# Table of densities of states near the Fermi level for crystals of space group Pmc2_1

For 14 crystals of space group Pmc2_1, the table gives the densities of states near the Fermi level as calculated with LDA in SIESTA 5.4.2. Before these calculations, the structures had been relaxed with another method, PBEsol. Only the formula is needed for the mean atomic mass, so it does not depend on the calculations.

```
crystal   DOS within 0.2 eV of the Fermi level (states/eV per atom)  mean atomic mass (u)
NiPtSiGe                                                       0.24                 88.62
PtIrSiGe                                                       0.15                122.00
TiPdSi2                                                        0.43                 52.61
NiPdSi2                                                        0.28                 55.32
TiVS2                                                          0.61                 40.73
HfPtSi2                                                        0.47                107.44
CoNiSi2                                                        0.33                 43.45
CoNiSiGe                                                       0.34                 54.59
Pd2SiGe                                                        0.24                 78.39
ZrTiSi2                                                        0.30                 48.82
NiPtSi2                                                        0.23                 77.49
PtIrSi2                                                        0.15                110.87
CoPtSi2                                                        0.23                 77.55
ScVSi2                                                         0.35                 38.02
```

Splitting the table, the 3 crystals that contain titanium give a mean density of states near the Fermi level of 0.45 states/eV per atom and the remaining ones 0.27 states/eV per atom. In most cases, a crystal with a higher density of states near the Fermi level has a lower mean atomic mass. Against this tendency, HfPtSi2 has a higher density of states near the Fermi level than NiPdSi2 (0.47 states/eV per atom against 0.28 states/eV per atom) and still a higher mean atomic mass (107.44 u against 55.32 u).